### Crystals of space group R3m that contain sulfur and their density and band gap

For 10 crystals of space group R3m that contain sulfur, we calculated the density and band gap with PBEsol as implemented in VASP.

| crystal | density (g/cm³) | band gap (eV) |
|---|---|---|
| CuAsS2 | 4.228 | 0.424 |
| Pb5Se4S | 6.439 | 0.537 |
| CuBiS2 | 6.225 | 0.000 |
| Sn4TeS7 | 4.704 | 0.234 |
| Zn3BeTeS3 | 4.445 | 0.447 |
| Na2Cd3SeS3 | 4.070 | 1.181 |
| BiSbTe2S | 7.218 | 0.000 |
| Zn2Pb3SeS4 | 7.219 | 0.000 |
| Hg7Se3S4 | 7.774 | 0.000 |
| ZnHg4S5 | 7.053 | 0.000 |

Crystals with a higher density tend to have a smaller band gap. The tendency does not hold for Pb5Se4S and CuAsS2. Although Pb5Se4S has a higher density, 6.439 g/cm³ compared with 4.228 g/cm³, its band gap of 0.537 eV is larger than the 0.424 eV of CuAsS2. The highest density in the table belongs to Hg7Se3S4, at 7.774 g/cm³, and the lowest density to Na2Cd3SeS3, at 4.070 g/cm³.